The table below lists 13 crystals of four elements. For each crystal it gives the maximum zone-centre phonon frequency without LO shift, shear modulus and Poisson's ratio. All values were calculated with MACE-MPA-0 in MACE.

| crystal | structure | max. phonon at Γ, no LO shift (cm⁻¹) | shear modulus (GPa) | Poisson's ratio |
|---|---|---|---|---|
| HfSi2GeO8 | Immm | 901.20 | 140.30 | 0.253 |
| Zr2HfSiO8 | Cmm2 | 775.85 | 102.54 | 0.286 |
| KYTi2O6 | P4/mmm | 793.15 | 97.77 | 0.273 |
| ZrHf2VO8 | C2/m | 639.59 | 89.81 | 0.334 |
| Ba2GeSnO6 | P4/mmm | 634.90 | 88.79 | 0.232 |
| ZrTiNi4Si4 | Cmmm | 466.02 | 83.75 | 0.289 |
| TiV2Si2C5 | R3m | 712.83 | 76.27 | 0.328 |
| ZnAl4CdO8 | F-43m | 786.66 | 75.27 | 0.312 |
| TiTaNbNi9 | P4mm | 243.66 | 72.61 | 0.332 |
| ZrHfGe2O8 | C222 | 800.31 | 58.41 | 0.343 |
| Na6SbAsO8 | P23 | 748.30 | 14.08 | 0.360 |
| HgSiBiN | P3m1 | 726.63 | 12.50 | 0.385 |
| Rb2Ca2SbAs | P4mm | 188.62 | 10.96 | 0.288 |

Which crystal has the highest Poisson's ratio? The answer is HgSiBiN, with 0.385. The lowest Poisson's ratio is found for Ba2GeSnO6, with 0.232. A pattern appears when we sort by Poisson's ratio. As the Poisson's ratio becomes higher, the shear modulus mostly becomes lower. Some crystals may break the pattern.

The trend has exceptions, and ZrHf2VO8 and Rb2Ca2SbAs are one example. ZrHf2VO8 has a higher Poisson's ratio than Rb2Ca2SbAs (0.334 versus 0.288). Still, the shear modulus of ZrHf2VO8 is higher (89.81 GPa versus 10.96 GPa). Take the 3 crystals that contain germanium. Their Poisson's ratio averages 0.276. The other crystals average 0.319. A similar Poisson's ratio does not mean a similar shear modulus. Zr2HfSiO8 has 0.286 and Rb2Ca2SbAs has 0.288. Yet their shear modulus values are 102.54 GPa and 10.96 GPa.